# Density of states near the Fermi level and surface energy of films that contain niobium

The table below lists the density of states near the Fermi level and surface energy of 12 films that contain niobium, calculated with r2SCAN in the unnamed code.

| crystal | crystal structure | film | DOS within 0.2 eV of the Fermi level (states/eV per atom) | surface energy (J/m²) |
|---|---|---|---|---|
| NbSiAs(100) | P4/nmm | 10.4 Å | 0.372 | 1.970 |
| Nb2Mo3(001) | C2/m | 13.7 Å | 0.737 | 3.011 |
| TiNbO4(010) | Cmmm | 10.0 Å | 0.595 | 0.704 |
| TiNbB2(010) | Amm2 | 4.9 Å | 0.916 | 3.747 |
| NbB2(10-11) | P6/mmm | 16.6 Å | 0.266 | 1.812 |
| HfNbO4(010) | Pmmn | 5.4 Å | 0.320 | 1.484 |
| NbN(11-20) | NiAs type | 6.0 Å | 0.569 | 2.804 |
| ScNbB2(100) | Pmn2_1 | 9.5 Å | 0.497 | 2.555 |
| NbW2Mo3(100) | C2/m | 14.2 Å | 0.635 | 3.917 |
| NbAl5(10-10) | P6_322 | 13.0 Å | 0.406 | 1.803 |
| Nb4As3P(010) | Cm | 6.8 Å | 0.374 | 2.149 |
| TiNbC(11-20) | P3m1 | 7.6 Å | 0.718 | 2.903 |

Crystals with a higher density of states near the Fermi level tend to have a higher surface energy as well, although the relation is not strict. The trend does not hold for all pairs. The density of states near the Fermi level of TiNbO4(010) is higher than that of NbSiAs(100) (0.595 states/eV per atom against 0.372 states/eV per atom), but its surface energy is lower (0.704 J/m² against 1.970 J/m²). Among the entries, TiNbB2(010) has the highest density of states near the Fermi level, at 0.916 states/eV per atom, and NbB2(10-11) has the lowest density of states near the Fermi level, at 0.266 states/eV per atom.